The table lists the elastic constant C33 and density of states near the Fermi level of 9 crystals of two elements, calculated with PBEsol in Quantum ESPRESSO.

<table>
<tr><th>crystal</th><th>structure</th><th>C33 (GPa)</th><th>DOS within 0.2 eV of the Fermi level (states/eV per atom)</th></tr>
<tr><td>NiS</td><td>rock salt</td><td>203.53</td><td>0.65</td></tr>
<tr><td>RhTe</td><td>NiAs type</td><td>233.83</td><td>0.62</td></tr>
<tr><td>ZrSe</td><td>WC type</td><td>254.20</td><td>0.10</td></tr>
<tr><td>CuIr</td><td>P4/mmm</td><td>271.01</td><td>1.48</td></tr>
<tr><td>Al2Ir</td><td>P-62m</td><td>276.23</td><td>0.24</td></tr>
<tr><td>TiMo2</td><td>I4/mmm</td><td>345.59</td><td>0.76</td></tr>
<tr><td>AlRh</td><td>NiAs type</td><td>360.86</td><td>0.66</td></tr>
<tr><td>TiMo3</td><td>P4/mmm</td><td>398.13</td><td>0.76</td></tr>
<tr><td>TaN</td><td>WC type</td><td>861.84</td><td>0.04</td></tr>
</table>

- The density of states near the Fermi level does not follow the elastic constant C33 in any clear way here.
- The elastic constant C33 is highest for TaN, at 861.84 GPa, and lowest for NiS, at 203.53 GPa.
- Similar elastic constants C33 do not guarantee similar densities of states near the Fermi level: CuIr has 271.01 GPa and 1.48 states/eV per atom, Al2Ir has 276.23 GPa and 0.24 states/eV per atom.